# Results for crystals that contain tungsten: volume per atom, formation energy and Fermi velocity

Calculated values of volume per atom, formation energy and Fermi velocity follow for 10 crystals that contain tungsten. Method: PBE. Program: VASP. Whether every one of these crystals can actually be made is not something these calculations reveal. Some are known only on paper.

```
crystal           volume per atom (Å³)  formation energy (eV/atom)  mean Fermi velocity (×10⁵ m/s)
HfWCN (R3m)                     11.199                     -0.7003                             6.4
ZrWGe2 (P-6m2)                  18.809                      0.0390                             3.6
AlNi2W (Heusler)                12.861                     -0.1525                             3.8
AlWN2 (Imm2)                     9.763                     -0.3329                             3.8
AlW3 (P2/m)                     15.851                      0.0518                             4.0
AgW (Pmma)                      16.657                      0.6730                             4.2
TiAlWC (R3m)                    13.749                     -0.4068                             3.3
NbWC (R3m)                      13.392                     -0.2054                             4.8
WP (wurtzite)                   16.328                      0.1190                             4.4
TiAlCoW (Pmmm)                  14.192                     -0.1441                             3.1
```

ZrWGe2 has the largest volume per atom in the table, at 18.809 Å³, and AlWN2 the smallest, at 9.763 Å³. A higher formation energy tends to go with a larger volume per atom, though not in every case. AlNi2W goes against this. Its formation energy is higher than that of TiAlWC (-0.1525 eV/atom against -0.4068 eV/atom), yet its volume per atom is smaller (12.861 Å³ against 13.749 Å³).